Effective hole masses for crystals that contain mercury

Calculations with r2SCAN in VASP 6.6.1 provided the effective hole masses for the 11 crystals that contain mercury in the following table. Mean atomic masses were obtained from the formulas, not from the calculations.

| crystal | mean atomic mass (u) | hole mass (mₑ) |
|---|---|---|
| ZnCd3HgSe5 (Cm) | 99.8 | 0.191 |
| CdHgS2 (Pmc2_1) | 94.3 | 0.235 |
| Mg2ZnCd2HgTe6 (C2) | 108.8 | 0.264 |
| Zn7HgTe7Se (Pm) | 101.9 | 0.270 |
| ZnHgS2 (P3m1) | 82.5 | 0.300 |
| Cd3HgS4 (Cm) | 83.3 | 0.315 |
| Zn3CdHg2S6 (Cm) | 75.2 | 0.324 |
| Mg7HgTe8 (Pm) | 87.0 | 0.440 |
| Zn3Cd2HgS6 (P3m1) | 67.8 | 0.483 |
| Li2HgI4 (I-4) | 103.2 | 0.747 |
| HgPb5Te3S3 (P3m1) | 143.0 | 0.778 |

Sorting the entries by mean atomic mass gives no recognizable pattern in the effective hole mass. For Zn7HgTe7Se and Li2HgI4, the mean atomic mass is nearly identical (101.9 u, 103.2 u), while the effective hole mass is 0.270 mₑ and 0.747 mₑ respectively. Calculations of this kind do not show whether all of these crystals can be made. Some of them exist only on paper.